We compute the gap between filled and empty levels and maximum atomic spin moment of 12 point defects in crystals that contain magnesium with LDA, using GPAW, and collect the results in the table below. The geometries stem from an earlier relaxation at the PBE level.

```
crystal     crystal structure                                                               defect  gap between filled and empty levels (eV)  max. spin moment of an atom (μB)
MgZnSe2                  P3m1                                    Mg interstitial, cell of 37 atoms                                     0.000                              0.00
MgZnCd2Te4                I-4                                         Mg vacancy, cell of 31 atoms                                     0.000                              0.00
Mg2SiGeN4                  Pc                                           Bi-doped, cell of 32 atoms                                     0.026                              0.11
MgZnO2                   R-3m                                            N-doped, cell of 28 atoms                                     0.000                              0.17
MgZn2CdO4                  Pm                                           Au-doped, cell of 32 atoms                                     0.000                              0.25
MgAl2O4                   R3m                                            N-doped, cell of 28 atoms                                     0.000                              0.25
MgZnCdO3               Cmc2_1                                                              16.7% N                                     0.000                              0.26
Mg4SiGeO8                Ima2                           Mg vacancy (site 3 of 4), cell of 27 atoms                                     0.000                              0.31
MgBe3O4                    Cm                           Be vacancy (site 1 of 3), cell of 31 atoms                                     0.077                              0.31
MgF2                   rutile  Sb-doped, +1.5% biaxial strain in the (001) plane, cell of 24 atoms                                     0.362                              0.34
MgO2                     Pa-3                                                             12.5% Cl                                     0.688                              0.35
MgHgF4                   Cmmm   S-doped, −0.8% biaxial strain in the (100) plane, cell of 24 atoms                                     0.187                              0.42
```

We split the table into the 5 crystals that contain zinc and the others. Their mean maximum atomic spin moment is 0.14 μB and 0.30 μB, respectively. The gap between filled and empty levels and the maximum atomic spin moment follow a common trend: where the gap between filled and empty levels is larger, the maximum atomic spin moment is usually larger too. Compared with MgZnCdO3 with 16.7% N, Bi-doped Mg2SiGeN4 has a larger gap between filled and empty levels (0.026 eV against 0.000 eV), yet a smaller maximum atomic spin moment (0.11 μB against 0.26 μB), contrary to the trend.